Below are the density of states near the Fermi level, distance to the site's neighbours, change in volume per atom and substitution energy of 16 point defects in crystals that contain germanium. None of these numbers comes from experiment. They were all calculated in the unnamed code at the r2SCAN level.

```
crystal	crystal structure	defect	DOS within 0.4 eV of the Fermi level (states/eV per atom)	mean distance to neighbours (Å)	change in volume (%)	substitution energy (eV)
Si4Ge3Sn4C5	Pm	B-doped, cell of 32 atoms	0.09	2.1523	0.488	-1.04
Ge7Sn	R3m	Ga-doped, cell of 32 atoms	0.09	2.4513	-0.208	-0.09
Si2GeSn	P-6m2	Pb-doped, cell of 32 atoms	0.10	2.6286	0.480	0.62
W3Si5Ge	Fmm2	Mo-doped, cell of 27 atoms	0.11	2.6252	-0.027	-0.51
Ge3Sn	R3m	In-doped, cell of 28 atoms	0.13	2.6836	1.553	0.73
WSiGe	I4mm	Sn-doped, cell of 27 atoms	0.16	2.7370	1.830	1.22
W2Si3Ge	Cmmm	Nb-doped, cell of 24 atoms	0.18	2.6351	0.972	-0.51
Sc3GeN2	P6_3/mmc	As-doped, cell of 36 atoms	0.20	2.5066	3.954	3.30
PdPtGe	Pm	In-doped, cell of 27 atoms	0.25	2.7479	1.511	0.11
RhGe	P2_13	As-doped, cell of 32 atoms	0.25	2.8721	1.382	0.45
CaAu2Ge2	I4/mmm	As-doped, cell of 25 atoms	0.28	2.7051	0.425	-0.10
TaGe2	P6_222	Bi-doped, cell of 27 atoms	0.30	2.9039	2.786	2.18
Mo3Ge	Pm-3n	V-doped, cell of 32 atoms	0.49	2.8459	-0.542	-0.65
Ni2Ge	P6_3/mmc	Sb-doped, cell of 36 atoms	0.56	2.5780	1.643	0.81
VMo4Si2Ge	I4/mcm	Zn-doped, cell of 32 atoms	0.58	2.6132	-0.209	-0.08
Ti3VSi2Ge2	Pmmm	Al-doped, cell of 32 atoms	0.60	2.7354	-0.357	-0.05
```

Now compare change in volume per atom and substitution energy. Crystals with a larger change in volume per atom mostly have a higher substitution energy as well. This is a tendency, not a strict rule. Here is a case that breaks the rule. B-doped Si4Ge3Sn4C5 has a change in volume per atom of 0.488 %, Al-doped Ti3VSi2Ge2 one of -0.357 %. So the change in volume per atom is larger for B-doped Si4Ge3Sn4C5. Its substitution energy is -1.04 eV, though, and that is lower than -0.05 eV for Al-doped Ti3VSi2Ge2. Nb-doped W2Si3Ge and Zn-doped VMo4Si2Ge likewise go against the tendency. With 0.972 %, Nb-doped W2Si3Ge has a larger change in volume per atom than Zn-doped VMo4Si2Ge, which has -0.209 %. But the substitution energy of Nb-doped W2Si3Ge is lower: -0.51 eV, compared with -0.08 eV for Zn-doped VMo4Si2Ge. Which crystal has the highest substitution energy? It is As-doped Sc3GeN2, at 3.30 eV. The lowest belongs to B-doped Si4Ge3Sn4C5, at -1.04 eV. We treat neutral defects only. Their energies assume the atoms come from, or go to, the pure elements.